Calculated band gap, ionisation energy and electron affinity for films that contain silicon

The table below holds calculated values of band gap, ionisation energy and electron affinity for 7 films that contain silicon. All of them come from LDA runs in VASP 6.6.1. We take the crystal structures from an earlier relaxation with r2SCAN.

| crystal | crystal structure | film | band gap (eV) | ionisation energy (eV) | electron affinity (eV) |
|---|---|---|---|---|---|
| SrGaSiH(11-20) | P3m1 | 4.2 Å | 0.63 | 4.047 | 3.42 |
| MgSiN2(11-20) | R-3m | 7.1 Å | 1.37 | 4.425 | 3.05 |
| SiGe(001) | C2/c | 9.6 Å, H-capped | 0.46 | 4.484 | 4.03 |
| SiGe2(101) | I4_1/amd | 11.6 Å, H-capped | 0.89 | 4.507 | 3.62 |
| SiGe3(11-20) | R3m | 6.0 Å, H-capped | 1.30 | 4.747 | 3.45 |
| SiC(11-20) | wurtzite | 9.2 Å, H-capped | 2.70 | 5.201 | 2.51 |
| SiO2(110) | rutile | 11.9 Å | 3.98 | 8.271 | 4.29 |

SiGe(001) shows the smallest band gap, 0.46 eV, and SiO2(110) the largest, 3.98 eV. The table shows a tendency for the ionisation energy to increase with the band gap. Compare MgSiN2(11-20) with SiGe2(101): MgSiN2(11-20) has the larger band gap (1.37 eV versus 0.89 eV) but the lower ionisation energy (4.425 eV versus 4.507 eV). Crystals that contain germanium (3 of them) reach a mean band gap of 0.88 eV, against 2.17 eV for the rest.